For 9 point defects in crystals that contain tantalum, the change in volume per atom and distance to the site's neighbours were calculated with PET-MAD-S 1.6 using UPET, and the results are collected below.

```
crystal    crystal structure                                                                defect  change in volume (%)  mean distance to neighbours (Å)
Zr2Ta3C5                C2/m                                                              16.7% Pb                 3.785                            2.410
TiTaSi4                 F222                                                              16.7% Sc                 1.328                            2.726
TaAl3                 I4/mmm                                                              11.1% Zr                 1.083                            2.852
Ta2Si                 I4/mcm                                                                25% As                 0.673                            2.637
TaWCN                   Pmm2                          25% O, −2% biaxial strain in the (001) plane                 0.205                            2.216
TaNbC                   C2/m  F-doped, +1.5% biaxial strain in the (11-20) plane, cell of 24 atoms                 0.023                            2.330
Hf2Ta2CN3              P-6m2                                            Mo-doped, cell of 32 atoms                -0.821                            2.286
Ti4TaC5                 R-3m                                                                 20% N                -0.850                            2.217
Ta6SnPb                 Pm-3                                            Ga-doped, cell of 32 atoms                -1.311                            2.881
```

Sorting the crystals by distance to the site's neighbours does not bring any clear order into the change in volume per atom. The 5 crystals that contain carbon have a mean distance to the site's neighbours of 2.292 Å, the others one of 2.774 Å.